Values of density of states near the Fermi level, degree of spin polarisation near the Fermi level and net spin moment per atom in crystals that contain iron

The table below lists the density of states near the Fermi level, degree of spin polarisation near the Fermi level and net spin moment per atom of 6 crystals that contain iron, all calculated with LDA+U in VASP. The crystal structures themselves had been relaxed beforehand with a different method, PBE.

| crystal | DOS within 0.2 eV of the Fermi level (states/eV per atom) | degree of spin polarisation (%) | net moment per atom (μB) |
|---|---|---|---|
| FeO (rock salt) | 0.64 | 99.10 | 2.00 |
| FeO (NiAs type) | 0.51 | 99.87 | 2.00 |
| FeO (P4_2/mmc) | 0.09 | 51.38 | 1.99 |
| La2FeCoO6 (P4/mmm) | 0.22 | 26.27 | 0.57 |
| La2AlFeO6 (P4/mmm) | 0.03 | 3.59 | 0.50 |
| La2TiFeO6 (P4/mmm) | 0.20 | 75.06 | 0.41 |

The net spin moment per atom and the density of states near the Fermi level mostly move together in this table, with a larger net spin moment per atom usually meaning a higher density of states near the Fermi level. The tendency does not hold for FeO (P4_2/mmc) and La2FeCoO6. Although FeO (P4_2/mmc) has a larger net spin moment per atom (1.99 μB against 0.57 μB), its density of states near the Fermi level (0.09 states/eV per atom) is lower than that of La2FeCoO6 (0.22 states/eV per atom). Among the 3 crystals that contain lanthanum, the net spin moment per atom averages 0.49 μB, while the other crystals average 2.00 μB. With a net spin moment per atom of 2.00 μB, FeO (rock salt) is very close to FeO (P4_2/mmc) at 1.99 μB. Even so, the density of states near the Fermi level of FeO (rock salt) is 0.64 states/eV per atom, clearly apart from the 0.09 states/eV per atom of FeO (P4_2/mmc).